This table gives the distance to the site's neighbours and change in volume per atom of 12 point defects in crystals that contain iridium. The figures were calculated, using CHGNet 0.3.0 within the chgnet package.

```
crystal    crystal structure                                                                 defect  mean distance to neighbours (Å)  change in volume (%)
TiIrO4                  Cmmm                                              H-doped, cell of 24 atoms                            1.924                   0.1
HfNbIr2O8               C2/m                                                                12.5% N                            2.021                   0.5
IrWO4                 I4_1md                                                               12.5% Sb                            2.206                   2.3
Ir2P            antifluorite                                             Mn-doped, cell of 24 atoms                            2.375                  -0.6
Cr3Ir                  Pm-3n                                                                 25% Co                            2.518                  -2.5
Co3Ir                   Cmmm                                                               8.33% Zn                            2.610                   1.5
NiIrAs                P4/nmm                                                                 25% Cu                            2.611                   2.8
Al2CuIr               P4/mmm                                                               12.5% Zn                            2.622                   0.1
IrRu                 WC type                                                               8.33% Fe                            2.684                  -0.7
Ir                       hcp                                                               4.17% Mn                            2.691                  -0.9
PdIr2W                 P-6m2  Ag-doped, +0.75% biaxial strain in the (0001) plane, cell of 36 atoms                            2.810                   0.4
PtIr                    R-3m                                             Au-doped, cell of 32 atoms                            2.820                   0.6
```

Of the crystals listed, Au-doped PtIr has the largest distance to the site's neighbours (2.820 Å) and H-doped TiIrO4 the smallest (1.924 Å). The distance to the site's neighbours and the change in volume per atom show no obvious connection across these crystals. The 3 crystals that contain oxygen have a mean distance to the site's neighbours of 2.050 Å, the others a mean of 2.638 Å.